### Summary of mean nearest-neighbour distance and density for crystals of two elements

For 13 crystals of two elements, the mean nearest-neighbour distance and density were calculated with r2SCAN, using GPAW 26.7.0, and are summarised in the table. Mean atomic masses are given for reference and were obtained from the formulae, not from the calculations.

```
crystal,structure,mean nearest-neighbour distance (Å),density (g/cm³),mean atomic mass (u)
NaF,rock salt,2.305,2.847,21.0
AlS,rock salt,2.580,2.853,29.5
Al5Co2,P6_3/mmc,2.373,4.429,36.1
Al2Co,CdI2 type,2.458,4.655,37.6
SiGe,P2_1,2.417,4.265,50.4
Ge3As4,P6_3,2.477,4.578,73.9
PbS2,rutile,2.633,5.662,90.4
GeSn,Cm,2.601,5.503,95.7
RuTe2,Pa-3,2.662,8.915,118.8
TiAu,P4/nmm,2.724,12.000,122.4
HgSe,P3_221,2.527,8.499,139.8
GePb,wurtzite,2.733,7.361,139.9
YPt3,Cu3Au type,2.900,16.230,168.5
```

Of the crystals listed, YPt3 has the largest mean nearest-neighbour distance, at 2.900 Å, and NaF the smallest, at 2.305 Å. A general tendency is seen: as the mean nearest-neighbour distance becomes larger, the mean atomic mass mostly becomes higher too. The tendency does not hold for AlS compared with SiGe. With mean nearest-neighbour distance values of 2.580 Å and 2.417 Å, their mean atomic masses are 29.5 u and 50.4 u, so the mean atomic mass of AlS is lower.